**Computed density, lattice parameter c and Poisson's ratio for crystals of space group C2/m that contain oxygen**

The table holds 11 crystals of space group C2/m that contain oxygen with their density, lattice parameter c and Poisson's ratio, all calculated with PET-OMAD-S using UPET 0.3.1.

```
crystal     density (g/cm³)   c (Å)  Poisson's ratio
Na2LiRh3O6             6.12  5.2826             0.29
NaLi2Co3O6             5.07  5.0901             0.24
Na2LiCo3O6             5.07  5.9814             0.23
Ga2InCu3O6             6.36  5.9965             0.34
AlCu3Rh2O6             6.54  5.9032             0.36
In2Cu3RhO6             6.62  6.0238             0.38
La4SeSO4               6.08  6.9116             0.33
MgV2O6                 3.13  6.9884             0.22
GaIn2Cu3O6             6.40  6.0396             0.35
In2Si2O7               4.98  4.7209             0.33
Ga2O3                  5.89  5.8218             0.31
```

The density and the Poisson's ratio tend to rise together in this table, although a few rows break the pattern. I note Na2LiRh3O6 as an exception. Against In2Si2O7, it has the higher density (6.12 g/cm³ against 4.98 g/cm³), while its Poisson's ratio is lower (0.29 against 0.33). I split the table: the 4 crystals that contain copper average 0.36 in Poisson's ratio, the remaining ones 0.28. Similar density, different Poisson's ratio: NaLi2Co3O6 has 5.07 g/cm³ and 0.24, In2Si2O7 has 4.98 g/cm³ and 0.33.